## Calculated band gap, maximum zone-centre phonon frequency without LO shift and mean nearest-neighbour distance for crystals that contain chlorine

The table below lists the band gap, maximum zone-centre phonon frequency without LO shift and mean nearest-neighbour distance of 6 crystals that contain chlorine, all calculated with PBE+D3 in VASP 6.6.1.

| crystal | structure | band gap (eV) | max. phonon at Γ, no LO shift (cm⁻¹) | mean nearest-neighbour distance (Å) |
|---|---|---|---|---|
| Zn2PCl | P3m1 | 0.000 | 351.6 | 2.3422 |
| BeCl2 | fluorite | 1.931 | 220.4 | 2.5788 |
| K2BrCl | P4/mmm | 4.620 | 133.0 | 3.2742 |
| NaCl | rock salt | 5.098 | 155.8 | 2.8213 |
| BeCl2 | CdI2 type | 5.822 | 521.4 | 2.2602 |
| BeCl2 | Ibam | 6.518 | 678.1 | 2.0319 |

The order by maximum zone-centre phonon frequency without LO shift is the order by mean nearest-neighbour distance turned upside down.

Band gaps calculated with PBE+D3 are usually smaller than measured ones.